Overview of substitution energy, maximum gap near the Fermi level and change in volume per atom in lead-doped crystals

Values of substitution energy, maximum gap near the Fermi level and change in volume per atom were calculated for 18 lead-doped crystals using r2SCAN in the unnamed code and are tabulated here.

```
crystal     crystal structure                      defect  substitution energy (eV)  max. gap near the Fermi level (eV)  change in volume (%)
AlAgO2               P6_3/mmc  Pb-doped, cell of 32 atoms                      0.58                                0.69                   1.9
Zn2GeSnAs4                I-4  Pb-doped, cell of 40 atoms                      0.59                                0.37                   0.5
BaCu2O2              I4_1/amd  Pb-doped, cell of 30 atoms                      1.14                                0.27                   4.4
NbAu3Te4                P-43m  Pb-doped, cell of 32 atoms                      1.50                                0.76                   6.4
ZnSe                 wurtzite  Pb-doped, cell of 36 atoms                      1.62                                1.26                   3.3
AlAgTe2                 I-42d  Pb-doped, cell of 32 atoms                      1.82                                1.21                   3.1
InN                  wurtzite  Pb-doped, cell of 36 atoms                      1.96                                0.21                   1.2
Ga2S3                      Cc  Pb-doped, cell of 30 atoms                      2.17                                1.33                   3.8
ZnS                    P6_3mc  Pb-doped, cell of 32 atoms                      2.28                                1.52                   3.9
LiNb3O8                  Cmcm  Pb-doped, cell of 48 atoms                      2.36                                2.81                  -3.4
Al4Ga3P7                  R3m  Pb-doped, cell of 42 atoms                      2.39                                1.14                   2.1
BaIn2O4                P2_1/m  Pb-doped, cell of 28 atoms                      2.55                                1.53                   2.2
Sr4SnO6                  R-3c  Pb-doped, cell of 44 atoms                      2.70                                3.13                   1.0
NaLiAg2Cl4               Pmm2  Pb-doped, cell of 32 atoms                      3.30                                1.93                   4.2
Ca2NbBiO6                Amm2  Pb-doped, cell of 40 atoms                      4.11                                3.45                  -0.6
BaCaTi2O6                Amm2  Pb-doped, cell of 40 atoms                      4.35                                2.66                  -0.5
La2O3                   P-3m1  Pb-doped, cell of 45 atoms                      7.17                                3.03                  -0.1
Al2O3                    Pbcn  Pb-doped, cell of 40 atoms                      8.52                                3.00                   4.9
```

The maximum gap near the Fermi level mostly increases along with the substitution energy, with some exceptions. The tendency does not hold for Pb-doped InN and Pb-doped AlAgO2. Although Pb-doped InN has a higher substitution energy (1.96 eV against 0.58 eV), its maximum gap near the Fermi level is smaller (0.21 eV against 0.69 eV). A further case concerns Pb-doped Al4Ga3P7 and Pb-doped Ga2S3. Here Pb-doped Al4Ga3P7 has the higher substitution energy, 2.39 eV against 2.17 eV for Pb-doped Ga2S3, and its maximum gap near the Fermi level (1.14 eV) is still smaller than that of Pb-doped Ga2S3 (1.33 eV). Crystals that contain oxygen, 9 in total, average 2.29 eV in maximum gap near the Fermi level, compared with 1.08 eV for the remaining ones. With substitution energy values of 2.36 eV and 2.39 eV, Pb-doped LiNb3O8 and Pb-doped Al4Ga3P7 are close in substitution energy. Their maximum gap near the Fermi level values, 2.81 eV and 1.14 eV, are not. All defects are neutral. Their energies refer to atoms exchanged with the pure elements.